## On the band gap and surface energy of films with (11-20) faces

This section turns to 10 films with (11-20) faces, whose band gap and surface energy were computed with r2SCAN as implemented in the unnamed code and are listed in the table that follows.

| crystal | crystal structure | film | band gap (eV) | surface energy (J/m²) |
|---|---|---|---|---|
| HfB2(11-20) | P6/mmm | 6.3 Å | 0.00 | 3.71 |
| GaAlN2(11-20) | R3m | 7.8 Å | 2.33 | 2.27 |
| TiCrC2(11-20) | R-3m | 4.4 Å | 0.00 | 3.12 |
| SrCaCu2P2(11-20) | P-3m1 | 6.0 Å | 0.71 | 1.16 |
| SrCuAs(11-20) | P6_3/mmc | 6.3 Å | 0.45 | 1.01 |
| Zn5Te3S2(11-20) | R3m | 4.1 Å | 3.09 | 0.22 |
| HfP(11-20) | P6_3/mmc | 9.1 Å | 0.00 | 1.85 |
| MgSe(11-20) | wurtzite | 6.3 Å | 3.41 | 0.53 |
| TiO2(11-20) | P6_222 | 6.7 Å | 3.16 | 0.61 |
| ThLuAl6(11-20) | P-6m2 | 12.6 Å | 0.00 | 1.39 |

- As a rough tendency, rather than a strict rule, the surface energy is lower for those crystals whose band gap is larger.
- The comparison between GaAlN2(11-20) and SrCuAs(11-20) does not fit this picture. The band gap of GaAlN2(11-20) is 2.33 eV, larger than the 0.45 eV of SrCuAs(11-20), but the surface energy of GaAlN2(11-20) is higher, at 2.27 J/m² compared with 1.01 J/m².
- Of all the crystals listed, HfB2(11-20) shows the highest surface energy (3.71 J/m²), while the lowest surface energy belongs to Zn5Te3S2(11-20) (0.22 J/m²).